# Calculated band gaps of crystals that contain oxygen

Using VASP 6.6.1 at the rSCAN level, the band gaps were worked out for 16 crystals that contain oxygen, as the table shows. The calculations started from structures that had already been relaxed with r2SCAN. The average atomic mass came from the formula alone, not from the calculations.

| crystal | structure | mean atomic mass (u) | band gap (eV) |
|---|---|---|---|
| LiV2O4 | spinel | 24.69 | 0.0 |
| Sc4GeO8 | C2/m | 29.27 | 3.9 |
| BSbO4 | I-4 | 32.76 | 3.4 |
| Ti2NbWO8 | Cm | 41.71 | 0.0 |
| AlAgO2 | R-3m | 41.71 | 1.4 |
| LiCu7O4 | C2/m | 42.98 | 1.1 |
| Sr2TiSnO6 | Pmm2 | 43.78 | 2.6 |
| TiWO5 | I4mm | 44.53 | 1.1 |
| SrVInO4 | I4mm | 45.34 | 0.0 |
| ZrHf2SiO8 | Pm | 50.36 | 3.2 |
| KRu2BiO6 | Imm2 | 54.62 | 0.0 |
| Sr2NbPbO6 | Fm-3m | 57.13 | 0.0 |
| SrCdO2 | P4/mmm | 58.01 | 0.5 |
| Ba2TiPbO6 | P4/mmm | 62.57 | 0.4 |
| SrHfO3 | cubic perovskite | 62.82 | 4.3 |
| ZrNbPb2O6 | P4/mmm | 69.45 | 0.0 |

There was no obvious pattern connecting the mean atomic mass to the band gap in this set. The mean atomic mass hardly separated Ba2TiPbO6 from SrHfO3 (62.57 u against 62.82 u). The band gap did, at 0.4 eV against 4.3 eV.